### Computed transverse speed of sound, longitudinal speed of sound and shear modulus for crystals that contain arsenic

Below: transverse speed of sound, longitudinal speed of sound and shear modulus for 10 crystals that contain arsenic, as calculated with MACE-MPA-0 in MACE.

| crystal | transverse speed of sound (km/s) | longitudinal speed of sound (km/s) | shear modulus (GPa) |
|---|---|---|---|
| Mg2SiGeAs4 (I-4) | 2.43 | 4.9 | 22.1 |
| GaIn5Sb2As4 (Pm) | 1.91 | 3.7 | 19.6 |
| Mo2AsP (Pmm2) | 3.85 | 6.8 | 122.5 |
| GaIn3As3P (Amm2) | 2.19 | 4.2 | 24.2 |
| TaNb3Sb2As2 (Cm) | 2.99 | 5.4 | 81.0 |
| AlGa2As3 (I-4m2) | 2.72 | 5.0 | 34.0 |
| Hf5As5O2 (C2/m) | 2.19 | 4.3 | 50.2 |
| AlGaIn2AsP3 (Cm) | 2.85 | 5.3 | 34.2 |
| Zr10SiSb6As (P-31m) | 3.11 | 5.4 | 73.4 |
| In3As2P (C222) | 2.14 | 4.2 | 23.3 |

In most cases, a crystal with a higher shear modulus also showed a higher longitudinal speed of sound. Against this tendency, the longitudinal speed of sound of GaIn3As3P (4.2 km/s) was lower than that of Mg2SiGeAs4 (4.9 km/s), even though GaIn3As3P had the higher shear modulus (24.2 GPa against 22.1 GPa).

Hf5As5O2 and AlGa2As3 also went against the trend. Hf5As5O2 had the higher shear modulus of the two (50.2 GPa against 34.0 GPa), but its longitudinal speed of sound was lower, at 4.3 km/s against 5.0 km/s for AlGa2As3. Mo2AsP came out with the highest shear modulus (122.5 GPa), while GaIn5Sb2As4 had the lowest shear modulus (19.6 GPa). The mean shear modulus was 25.3 GPa among the 4 crystals that contain indium and 63.9 GPa among the rest.